# Calculated outward shift of the neighbours and defect formation energy of point defects in crystals that contain germanium

The following table gives the outward shift of the neighbours and defect formation energy of 9 point defects in crystals that contain germanium, as calculated with PBEsol in VASP 6.6.1.

| crystal | crystal structure | defect | mean outward shift of neighbours (Å) | defect formation energy (eV) |
|---|---|---|---|---|
| Si3Ge2 | R-3m | Ge vacancy (site 2 of 2), cell of 29 atoms | −0.39 | 2.997 |
| Si3Ge3N8 | P-6 | Ge-on-Si antisite, cell of 28 atoms | 0.08 | 2.492 |
| WSiGe | I4mm | W vacancy, cell of 26 atoms | −0.03 | 2.384 |
| ZnGeP2 | I-42d | P vacancy, cell of 31 atoms | 0.03 | 2.101 |
| HfNi2PdGe2 | P4mm | Ni-on-Hf antisite, cell of 24 atoms | −0.06 | 1.282 |
| Ca2Pd3Ge | R-3m | Pd-on-Ge antisite, cell of 24 atoms | 0.08 | 0.556 |
| SiGeSn2O8 | Pm | Sn-on-Ge antisite, cell of 48 atoms | 0.12 | 0.132 |
| Si5GeSn2 | Amm2 | Si-on-Ge antisite, cell of 32 atoms | −0.03 | 0.037 |
| Ti3Co3SiGe2 | P-6 | Si-on-Ge antisite (next to 6 Co and 3 Ti), cell of 27 atoms | −0.04 | −0.680 |

The outward shift of the neighbours was largest for the Sn-on-Ge antisite in SiGeSn2O8, at 0.12 Å, and smallest for the Ge vacancy in Si3Ge2, at −0.39 Å. The values in the table gave no indication that the defect formation energy depended on the outward shift of the neighbours in a systematic way. All defects were neutral. Their energies were given relative to the pure elements, with which atoms were exchanged.